# Summary of volume per atom and density for crystals of space group I-42m

This table holds calculated volume per atom and density for 13 crystals of space group I-42m, obtained with PET-OMat-S in UPET. The mean atomic mass came from the formula, not from the calculations.

| crystal | mean atomic mass (u) | volume per atom (Å³) | density (g/cm³) |
|---|---|---|---|
| BaHfGa2O6 | 55.1 | 12.01 | 7.62 |
| NaLaHf2O6 | 61.5 | 13.47 | 7.58 |
| AlInTl2Se4 | 108.3 | 28.73 | 6.26 |
| ZnCu2PbTe4 | 113.8 | 30.20 | 6.26 |
| Na4ZnHg3As4 | 88.2 | 23.97 | 6.11 |
| Cu2HgSnS4 | 71.8 | 21.88 | 5.45 |
| Cu2HgGeS4 | 66.1 | 20.41 | 5.37 |
| In2SbAs | 106.6 | 32.96 | 5.37 |
| In2CdSe4 | 94.0 | 30.22 | 5.16 |
| ZnGa2Se4 | 74.4 | 24.93 | 4.96 |
| CoCu2SnS4 | 54.1 | 19.76 | 4.55 |
| Zn2GaCuS4 | 49.0 | 19.63 | 4.15 |
| SrLi2SnS4 | 43.6 | 22.75 | 3.18 |

Of all entries, the volume per atom was largest for In2SbAs (32.96 Å³) and smallest for BaHfGa2O6 (12.01 Å³). Where the volume per atom was larger, the mean atomic mass was usually higher too.

This did not hold for SrLi2SnS4 and NaLaHf2O6. SrLi2SnS4 had a larger volume per atom (22.75 Å³, against 13.47 Å³ for NaLaHf2O6), and yet its mean atomic mass was lower: 43.6 u against 61.5 u. The mean volume per atom was 30.64 Å³ for the 3 crystals that contain indium, against 20.90 Å³ for the rest.